### Table of density and mean nearest-neighbour distance for crystals that contain ruthenium

The table lists the density and mean nearest-neighbour distance of 6 crystals that contain ruthenium, as calculated with BLYP in Quantum ESPRESSO. The mean atomic mass follows from the chemical formula alone and is not a result of the calculations.

```
crystal,structure,density (g/cm³),mean nearest-neighbour distance (Å),mean atomic mass (u)
FeRu2Si,Heusler,8.781,2.5996,72
NbAlRu2,Heusler,8.715,2.7111,81
AlRu2Mo,Heusler,9.082,2.6824,81
FeRu2Sn,Heusler,9.835,2.7437,94
AlRu2W,Heusler,11.477,2.6872,103
HfRu,CsCl type,13.102,2.8444,140
```

The table shows a tendency for the mean atomic mass to be higher in crystals whose mean nearest-neighbour distance is larger. An exception is found in NbAlRu2 and AlRu2W: although the mean nearest-neighbour distance of NbAlRu2 is larger (2.7111 Å against 2.6872 Å), its mean atomic mass is lower than that of AlRu2W (81 u against 103 u). The mean nearest-neighbour distance ranges from 2.5996 Å for FeRu2Si to 2.8444 Å for HfRu. It should be noted that BLYP tends to overestimate volumes slightly, which makes the densities slightly too low.